### Electron affinity, minimum direct gap and ionisation energy of single layers

The table lists the electron affinity, minimum direct gap and ionisation energy of 11 single layers, calculated with SCAN in VASP. All values refer to crystal structures that had been relaxed with PBE in an earlier step.

```
crystal     electron affinity (eV)  minimum direct gap (eV)  ionisation energy (eV)
In2S3                         5.85                      1.5                     7.2
Bi4Se3S3                      5.28                      1.4                     6.3
CdGeCl6                       5.24                      2.9                     8.1
Hf3SeS5                       5.10                      1.5                     6.5
ZrHf2Se3S3                    5.08                      1.2                     6.1
CdSnCl6                       4.97                      3.4                     8.4
As4Se3S3                      4.89                      1.3                     5.8
PtSnSe4                       4.65                      1.5                     5.8
Sb2Se3                        4.49                      1.0                     5.4
BiI3                          4.09                      2.9                     6.9
CdSiCl6                       3.68                      4.3                     8.0
```

No crystal in the table exceeds the minimum direct gap of CdSiCl6 (4.3 eV), and none falls below that of Sb2Se3 (1.0 eV). Ionisation energy and minimum direct gap are positively correlated in this set: crystals whose ionisation energy is higher mostly have a larger minimum direct gap. This does not apply to every pair. Bi4Se3S3 has a higher ionisation energy than PtSnSe4 (6.3 eV and 5.8 eV) and nevertheless a smaller minimum direct gap (1.4 eV and 1.5 eV).